We report the transverse speed of sound and volume per atom of 9 crystals that contain oxygen. All values were obtained from optB88-vdW calculations performed with SIESTA 5.4.2.

```
crystal          structure  transverse speed of sound (km/s)  volume per atom (Å³)
Mg3ZnO4             P4/mmm                              5.07                   9.7
Mg3ZnO4              Pm-3m                              5.06                   9.8
TiO2              P4_2/mnm                              4.97                  10.6
Sc2AsPO8             I-4m2                              4.27                  11.3
LaGaO3    cubic perovskite                              3.91                  12.1
SrO              rock salt                              3.55                  17.3
ZnCdO2              P4/mmm                              2.86                  11.8
IrO2              I4_1/amd                              2.69                  12.3
SrO            zinc blende                              1.75                  21.9
```

The data indicate an inverse tendency: where the transverse speed of sound is higher, the volume per atom is mostly smaller. This tendency is not without exceptions. Although LaGaO3 has the higher transverse speed of sound (3.91 km/s against 2.86 km/s for ZnCdO2), its volume per atom of 12.1 Å³ is larger than that of ZnCdO2, 11.8 Å³. The 3 crystals that contain zinc have a mean volume per atom of 10.4 Å³, compared with 14.2 Å³ for the remaining entries.